We calculated the mean nearest-neighbour distance and maximum zone-centre phonon frequency without LO shift of 9 crystals of two elements with WC, using Quantum ESPRESSO. The results are summarized in the table.

```
crystal   structure  mean nearest-neighbour distance (Å)  max. phonon at Γ, no LO shift (cm⁻¹)
NaAs3          R-3m                                 2.45                                   338
NaP3           R-3m                                 2.24                                   739
PbTe      NiAs type                                 3.24                                   108
NiSi2      fluorite                                 2.34                                   326
YSn3     Cu3Au type                                 3.29                                   150
NaN3           R-3m                                 1.52                                  2190
WC        rock salt                                 2.18                                   413
AgBr      rock salt                                 2.84                                    90
PbSe      NiAs type                                 3.07                                   147
```

The maximum zone-centre phonon frequency without LO shift ranges from 90 cm⁻¹ for AgBr to 2190 cm⁻¹ for NaN3. On the whole, the mean nearest-neighbour distance and the maximum zone-centre phonon frequency without LO shift move in opposite directions: a larger mean nearest-neighbour distance mostly goes with a lower maximum zone-centre phonon frequency without LO shift. Compare YSn3 with AgBr: the mean nearest-neighbour distance is 3.29 Å for YSn3 and 2.84 Å for AgBr, so YSn3 has the larger mean nearest-neighbour distance. Its maximum zone-centre phonon frequency without LO shift, however, is higher, 150 cm⁻¹ against 90 cm⁻¹. The 3 crystals that contain sodium have a mean maximum zone-centre phonon frequency without LO shift of 1089 cm⁻¹, while the others have a mean of 206 cm⁻¹.